In the table, calculated values of the density and volume per atom are given for 13 crystals with the zinc-blende structure. The calculations were performed with the unnamed code at the PBE+SOC level. Unlike the other quantities, the mean atomic mass follows from the composition alone and was not obtained from the calculations.

| crystal | mean atomic mass (u) | density (g/cm³) | volume per atom (Å³) |
|---|---|---|---|
| BaTe | 132 | 3.67 | 59.97 |
| BaS | 85 | 3.23 | 43.47 |
| InSb | 118 | 5.38 | 36.51 |
| HgTe | 164 | 7.48 | 36.41 |
| CdTe | 120 | 5.50 | 36.25 |
| HgSe | 140 | 7.65 | 30.34 |
| CdSe | 96 | 5.34 | 29.74 |
| InF | 67 | 4.10 | 27.12 |
| InP | 73 | 4.58 | 26.46 |
| CdS | 72 | 4.61 | 26.02 |
| GdO | 87 | 7.37 | 19.52 |
| BP | 21 | 2.95 | 11.76 |
| AlN | 20 | 3.19 | 10.67 |

The largest volume per atom in the table is found for BaTe (59.97 Å³), and the smallest for AlN (10.67 Å³). Where the mean atomic mass is higher, the volume per atom is mostly larger too. Not every pair fits. For HgSe the mean atomic mass is 140 u and the volume per atom is 30.34 Å³. For BaS they are 85 u and 43.47 Å³. The volume per atom of HgSe is smaller, although its mean atomic mass is higher. Descending one group in the series CdS 26.02 Å³, CdSe 29.74 Å³, CdTe 36.25 Å³, with all other elements unchanged, leads to a higher volume per atom at each step.